**Crystals that contain scandium compared by effective hole mass and minimum direct gap**

None of the values below were measured. The effective hole mass and minimum direct gap of these 17 crystals that contain scandium were calculated with mBJ in VASP. The structures themselves come from an earlier relaxation with PBEsol. Unlike the other columns, the mean atomic mass needs no calculation, since the formula alone fixes it.

\begin{tabular}{lrrrr}
\hline
crystal & structure & hole mass (mₑ) & minimum direct gap (eV) & mean atomic mass (u) \\
\hline
ScGaSi2O7 & C2 & 2.7 & 6.071 & 25.71 \\
ScAlO3 & R3c & 1.3 & 6.034 & 23.99 \\
MgScGaO4 & R3m & 1.7 & 5.432 & 29.00 \\
LuScO3 & P-3m1 & 1.3 & 5.196 & 53.58 \\
KScHf2O6 & Amm2 & 2.1 & 4.916 & 53.70 \\
YScIn2O6 & R3 & 1.8 & 4.866 & 45.95 \\
ScAl5N6 & C2/m & 0.6 & 4.211 & 21.99 \\
ScGaO3 & R3m & 1.0 & 4.182 & 32.54 \\
ScGaN2 & R-3m & 0.8 & 3.757 & 35.67 \\
YScBi2O6 & R3 & 0.8 & 3.430 & 64.78 \\
Sc2BiIO4 & P4/mmm & 1.5 & 3.196 & 61.22 \\
ScAgS2 & R3m & 0.6 & 2.591 & 54.24 \\
YScGaN3 & Imm2 & 0.6 & 2.531 & 40.93 \\
Ba2ScNbO6 & Amm2 & 2.0 & 2.288 & 50.85 \\
Sc4InN5 & C2/m & 0.7 & 2.112 & 36.47 \\
Sc2GaN3 & I4/mmm & 0.4 & 1.497 & 33.61 \\
ScAgTe2 & R3m & 0.3 & 1.317 & 102.01 \\
\hline
\end{tabular}

Where the minimum direct gap is larger, the effective hole mass is mostly larger too. Not every pair fits. With a minimum direct gap of 4.211 eV, ScAl5N6 is ahead of Ba2ScNbO6 at 2.288 eV, but its effective hole mass of 0.6 mₑ is smaller than the 2.0 mₑ of Ba2ScNbO6. Likewise, the minimum direct gap of ScAlO3 is larger than that of YScIn2O6, 6.034 eV compared with 4.866 eV, and still its effective hole mass is smaller: 1.3 mₑ for ScAlO3, 1.8 mₑ for YScIn2O6. ScGaSi2O7 tops the list for minimum direct gap with 6.071 eV, while ScAgTe2 comes last with 1.317 eV. With a minimum direct gap of 6.071 eV against 6.034 eV, ScGaSi2O7 and ScAlO3 are close in that respect. Their effective hole masses are not, at 2.7 mₑ and 1.3 mₑ.